Crystals of space group R-3m: density, mean nearest-neighbour distance and formation energy

To get a feel for how such data can be read, we start from a table of 11 crystals of space group R-3m. Their density, mean nearest-neighbour distance and formation energy were calculated with PET-OMat-S in UPET. The values of mean atomic mass are not outcomes of the calculations but follow from the formula of each crystal.

```
crystal    density (g/cm³)  mean nearest-neighbour distance (Å)  mean atomic mass (u)  formation energy (eV/atom)
Hf3TaN4             14.053                               2.2468                 96.56                       -1.59
NbNi                 8.441                               2.7298                 75.80                        0.13
AgAuBr2              7.828                               2.9070                116.16                       -0.16
GdMg2Ni9             7.621                               2.4994                 61.17                       -0.26
YGa4N5               6.756                               2.1907                 43.78                       -0.30
LuTaP2Cl2            6.314                               2.5869                 81.46                       -0.60
VAgP2                5.929                               2.5181                 55.19                       -0.17
HfSnS4               5.271                               2.6399                 70.91                       -0.67
Ba2TeS               4.655                               3.3355                108.58                       -1.91
TiRuSi4              4.634                               2.4754                 43.55                       -0.31
CaNi4S8              3.395                               2.3225                 40.87                       -0.47
```

Reading down the column, we find that the mean nearest-neighbour distance is largest for Ba2TeS, at 3.3355 Å, and smallest for YGa4N5, at 2.1907 Å. There is a clear trend between the mean nearest-neighbour distance and the mean atomic mass. On the whole, the crystals with a larger mean nearest-neighbour distance also show a higher mean atomic mass. An exception can be found in VAgP2 and Hf3TaN4. With 2.5181 Å, VAgP2 has a larger mean nearest-neighbour distance than Hf3TaN4 with 2.2468 Å, yet its mean atomic mass (55.19 u) is lower than the mean atomic mass of Hf3TaN4 (96.56 u).